The following table collects calculated values of the band gap and electron affinity for 12 films with (11-20) faces. Each value was obtained with PW91, as implemented in SIESTA.

```
crystal             crystal structure                    film  band gap (eV)  electron affinity (eV)
MgSe(11-20)                  wurtzite                   6.3 Å          2.818                     3.2
Mg2TeS(11-20)                       –   9 Å, S at the surface          2.755                     3.2
MgTe(11-20)                  wurtzite                  16.0 Å          2.601                     3.3
Mg2Zn2TeSe3(11-20)                  –  8 Å, Te at the surface          2.200                     3.5
MgZnO2(11-20)                    P3m1                   8.2 Å          2.170                     3.6
In2PN(11-20)                     P3m1                   3.9 Å          1.640                     3.7
Si(11-20)                    P6_3/mmc        11.4 Å, H-capped          1.236                     3.5
Cd2SeS(11-20)                    R-3m                   4.0 Å          1.183                     4.1
CdHgTeSe(11-20)                   R3m                   9.1 Å          1.126                     4.2
Al2PN(11-20)                      R3m                   5.2 Å          0.838                     4.3
SiGe2Pb3(11-20)                  P3m1                   4.5 Å          0.383                     3.9
SiPbC2(11-20)                    P3m1                   5.1 Å          0.315                     4.2
```

Where the band gap is larger, the electron affinity is mostly smaller. The tendency does not hold for CdHgTeSe(11-20) and SiGe2Pb3(11-20): CdHgTeSe(11-20) has the larger band gap, 1.126 eV against 0.383 eV, but a larger electron affinity, 4.2 eV against 3.9 eV. The mean electron affinity is 3.4 eV for the 5 crystals that contain magnesium. It is 4.0 eV for all other crystals in the table.